**Table of mean nearest-neighbour distance and surface energy: films with (10-10) faces**

Here we compare 7 films with (10-10) faces by their mean nearest-neighbour distance and surface energy. The values are not measured but calculated, with SevenNet-l3i5 in SevenNet.

| crystal | crystal structure | film | mean nearest-neighbour distance (Å) | surface energy (J/m²) |
|---|---|---|---|---|
| NiCu(10-10) | R-3m | 3.6 Å | 2.39 | 1.8 |
| NbSiC2(10-10) | P6_3mc | 5.5 Å | 1.92 | 1.8 |
| MgO(10-10) | wurtzite | 11.5 Å | 1.95 | 1.2 |
| ZnO(10-10) | wurtzite | 8.4 Å | 1.93 | 0.8 |
| RhPb(10-10) | P6/mmm | 13.1 Å | 2.75 | 0.7 |
| Mg5Ge(10-10) | R32 | 9.4 Å | 2.85 | 0.4 |
| CdTe(10-10) | wurtzite | 16.2 Å | 2.83 | 0.2 |

By and large, the surface energy falls as the mean nearest-neighbour distance rises in this table, so that a larger mean nearest-neighbour distance usually means a lower surface energy. Compare NiCu(10-10) with ZnO(10-10). The mean nearest-neighbour distance of NiCu(10-10) is 2.39 Å, that of ZnO(10-10) 1.93 Å, and yet the surface energy of NiCu(10-10) (1.8 J/m²) is higher than that of ZnO(10-10) (0.8 J/m²). A similar mean nearest-neighbour distance does not mean a similar surface energy. For NbSiC2(10-10) the values are 1.92 Å and 1.8 J/m², for ZnO(10-10) they are 1.93 Å and 0.8 J/m².